Table: lattice parameter a, minimum optical phonon frequency and maximum zone-centre phonon frequency without LO shift of crystals with the Heusler structure

Below are the lattice parameter a, minimum optical phonon frequency and maximum zone-centre phonon frequency without LO shift of 13 crystals with the Heusler structure. None of these values is measured: each was calculated with PBEsol, using SIESTA.

```
crystal   a (Å)  min. optical phonon at Γ (cm⁻¹)  max. phonon at Γ, no LO shift (cm⁻¹)
LiTl2Bi  7.6331                               69                                 146.8
Zn2NiAu  5.9954                              135                                 208.5
TiNbRu2  6.2035                              177                                 221.8
TiTaRu2  6.2024                              169                                 223.2
ScZn2Ni  6.0510                              166                                 298.2
LiGa2Ag  6.3370                              127                                 305.7
Li2InSn  6.7436                               85                                 320.1
LiIn2Pt  6.5515                              108                                 325.2
TaAlFe2  5.8631                              213                                 352.6
NaLi2P   6.2400                              197                                 376.5
Li2CuSb  6.2529                               82                                 397.8
LiCu2Si  5.6780                              152                                 454.7
LiAl2Rh  6.0004                              214                                 460.1
```

The largest lattice parameter a here is that of LiTl2Bi, 7.6331 Å, and the smallest is found for LiCu2Si, 5.6780 Å. There is a general tendency for the minimum optical phonon frequency to fall as the lattice parameter a rises: a larger lattice parameter a mostly goes with a lower minimum optical phonon frequency. NaLi2P and Zn2NiAu go against this tendency. The lattice parameter a is larger for NaLi2P (6.2400 Å) than for Zn2NiAu (5.9954 Å), whereas the minimum optical phonon frequency of NaLi2P, 197 cm⁻¹, is higher than that of Zn2NiAu, 135 cm⁻¹.